## Computed formation energies of crystals that contain tellurium

This table holds the formation energies that I calculated for 18 crystals that contain tellurium. The calculations were done with PBEsol in GPAW. The mean atomic mass is not a result of the calculations. It follows directly from the formula.

```json
[
  {"crystal": "CdHgPb6Te6Se2", "structure": "Imm2", "mean atomic mass (u)": 155, "formation energy (eV/atom)": -0.328},
  {"crystal": "IrTe2", "structure": "C2/m", "mean atomic mass (u)": 149, "formation energy (eV/atom)": -0.316},
  {"crystal": "OsTe2", "structure": "Pa-3", "mean atomic mass (u)": 148, "formation energy (eV/atom)": -0.128},
  {"crystal": "Ga2Tl2Te3Se", "structure": "Fmm2", "mean atomic mass (u)": 126, "formation energy (eV/atom)": -0.373},
  {"crystal": "NiSbTe4", "structure": "P2/m", "mean atomic mass (u)": 115, "formation energy (eV/atom)": -0.114},
  {"crystal": "Zn4HgTe5", "structure": "I-4m2", "mean atomic mass (u)": 110, "formation energy (eV/atom)": -0.349},
  {"crystal": "RbYTe2", "structure": "P6_3/mmc", "mean atomic mass (u)": 107, "formation energy (eV/atom)": -1.390},
  {"crystal": "Cd2SnTeSe2", "structure": "Immm", "mean atomic mass (u)": 105, "formation energy (eV/atom)": -0.384},
  {"crystal": "Zn2SnTe2Se", "structure": "P-3m1", "mean atomic mass (u)": 97, "formation energy (eV/atom)": -0.253},
  {"crystal": "Cu2GeTe3", "structure": "Imm2", "mean atomic mass (u)": 97, "formation energy (eV/atom)": -0.067},
  {"crystal": "Cd2TeS", "structure": "C2/m", "mean atomic mass (u)": 96, "formation energy (eV/atom)": -0.367},
  {"crystal": "Cu2HgGeTe2S2", "structure": "Fmm2", "mean atomic mass (u)": 90, "formation energy (eV/atom)": -0.179},
  {"crystal": "CoSbTe2S2", "structure": "P-6m2", "mean atomic mass (u)": 83, "formation energy (eV/atom)": 0.001},
  {"crystal": "Na4Au2TeC", "structure": "Amm2", "mean atomic mass (u)": 78, "formation energy (eV/atom)": -0.018},
  {"crystal": "KLiTe2", "structure": "P6_3/mmc", "mean atomic mass (u)": 75, "formation energy (eV/atom)": -0.650},
  {"crystal": "YGaTe2H2", "structure": "Pmm2", "mean atomic mass (u)": 69, "formation energy (eV/atom)": -0.415},
  {"crystal": "BeTe", "structure": "wurtzite", "mean atomic mass (u)": 68, "formation energy (eV/atom)": -0.355},
  {"crystal": "Na2TeO3", "structure": "P-3", "mean atomic mass (u)": 37, "formation energy (eV/atom)": -1.505}
]
```

The formation energy and the mean atomic mass do not appear to be related in any clear way here. I find the highest formation energy for CoSbTe2S2 (0.001 eV/atom) and the lowest for Na2TeO3 (-1.505 eV/atom).